Molybdenum vacancies and their defect formation energy, density of states near the Fermi level and outward shift of the neighbours

Each row is one of 12 molybdenum vacancies, and the columns give its defect formation energy, density of states near the Fermi level and outward shift of the neighbours as calculated with PBE using the unnamed plane-wave code.

| crystal | crystal structure | defect | defect formation energy (eV) | DOS within 0.4 eV of the Fermi level (states/eV per atom) | mean outward shift of neighbours (Å) |
|---|---|---|---|---|---|
| TiTaMo4 | Amm2 | Mo vacancy (next to 4 Mo, 2 Ta and 2 Ti), cell of 35 atoms | 3.1 | 0.8 | -0.048 |
| Al2Mo | P4/mmm | Mo vacancy, +0.75% biaxial strain in the (001) plane, cell of 47 atoms | 1.8 | 0.5 | -0.044 |
| V2Mo8Si3Ge3 | C2 | Mo vacancy (13-fold site), cell of 31 atoms | 1.6 | 0.7 | -0.031 |
| Mo3B2 | P4/mbm | Mo vacancy (6-fold site), cell of 29 atoms | 2.0 | 0.5 | -0.031 |
| TiCrMo2B4 | Amm2 | Mo vacancy, cell of 23 atoms | 3.4 | 0.5 | -0.022 |
| W3Mo | Cmmm | Mo vacancy, cell of 35 atoms | 3.2 | 0.5 | -0.009 |
| VMoN2 | P6_3/mmc | Mo vacancy, cell of 31 atoms | 1.5 | 0.3 | 0.007 |
| MoN | P6_3/mmc | Mo vacancy (site 2 of 2), cell of 31 atoms | -0.8 | 0.4 | 0.008 |
| WMoN2 | Pmm2 | Mo vacancy, cell of 31 atoms | -1.5 | 0.5 | 0.036 |
| NbMo2CN2 | P3m1 | Mo vacancy (next to 6 N), cell of 23 atoms | 1.7 | 0.4 | 0.069 |
| MoC | WC type | Mo vacancy, cell of 35 atoms | 5.9 | 0.3 | 0.108 |
| IrMo3O8 | R-3 | Mo vacancy, cell of 23 atoms | 2.4 | 0.4 | 0.323 |

Start with the extremes: the outward shift of the neighbours is largest for the Mo vacancy in IrMo3O8, at 0.323 Å, and smallest for the Mo vacancy in TiTaMo4, at -0.048 Å. Compare the outward shift of the neighbours and density of states near the Fermi level columns: a larger outward shift of the neighbours tends to go with a lower density of states near the Fermi level. The Mo vacancy in VMoN2 and the Mo vacancy in NbMo2CN2 break the rule: the Mo vacancy in NbMo2CN2 has a larger outward shift of the neighbours (0.069 Å against 0.007 Å) and still a higher density of states near the Fermi level (0.4 states/eV per atom against 0.3 states/eV per atom). These are neutral defects, and their energies refer to exchange of atoms with the pure elements.